## Log entry: bulk moduli of crystals of space group Pm-3m

This entry collects bulk moduli of 12 crystals of space group Pm-3m. We calculated everything with LDA, using the unnamed code. The mean atomic mass is not a calculated result. It follows directly from the formula.

```
crystal  mean atomic mass (u)  bulk modulus (GPa)
Al3V                       33                 130
Ca3GeO                     42                  71
Ni3SnN                     62                 218
HfRh3                     122                 264
Co3InN                     61                 247
SrRuO3                     47                 210
IrGa                      131                 259
Ni3Ge                      62                 238
TiAl3                      32                 118
Ni3Sn                      74                 209
MoTc3                      97                 323
Ti3AlN                     37                 185
```

There is a general tendency for a higher bulk modulus to come with a higher mean atomic mass. Co3InN and Ni3Sn don't fit this. The bulk modulus of Co3InN is higher (247 GPa vs. 209 GPa), but its mean atomic mass of 61 u is lower than the 74 u of Ni3Sn. Al3V also goes against the trend when compared with Ca3GeO. It has the higher bulk modulus, 130 GPa to 71 GPa, and still its mean atomic mass of 33 u is lower than the 42 u found for Ca3GeO. Of all crystals in the table, MoTc3 has the highest bulk modulus (323 GPa) and Ca3GeO the lowest bulk modulus (71 GPa). On average, the bulk modulus is 144 GPa for the 3 crystals that contain aluminium and 227 GPa for the others.